Here we have 10 crystals that contain arsenic, and for each one the table lists the bulk modulus and estimated Vickers hardness, all calculated with PBE in CP2K.

| crystal | bulk modulus (GPa) | estimated Vickers hardness (GPa) |
|---|---|---|
| Al3AsP2 (Imm2) | 76.8 | 7 |
| Ga2AsP (R3m) | 68.0 | 7 |
| Al4Sb3As (P-43m) | 52.1 | 5 |
| Al4SbAs2P (I-42m) | 64.5 | 6 |
| B3AsPN (P3m1) | 169.1 | 13 |
| In2BAs3 (P3m1) | 57.7 | 4 |
| B3SbAsP (P3m1) | 121.9 | 17 |
| In2AsP (P3m1) | 53.2 | 4 |
| Al4Sb3As (R3m) | 52.4 | 5 |
| Al3SbAs2 (P3m1) | 59.1 | 5 |

Of all the crystals here, B3AsPN gives the highest bulk modulus, 169.1 GPa, and Al4Sb3As (P-43m) the lowest bulk modulus, 52.1 GPa. On the whole, estimated Vickers hardness and bulk modulus go up together, in the sense that crystals whose estimated Vickers hardness is higher mostly have a higher bulk modulus. Not every pair fits. With 5 GPa, Al4Sb3As (P-43m) has a higher estimated Vickers hardness than In2BAs3 (4 GPa), and still its bulk modulus of 52.1 GPa is lower than that of In2BAs3, 57.7 GPa. The 3 crystals that contain boron have a mean bulk modulus of 116.2 GPa, and the rest a mean of 60.9 GPa.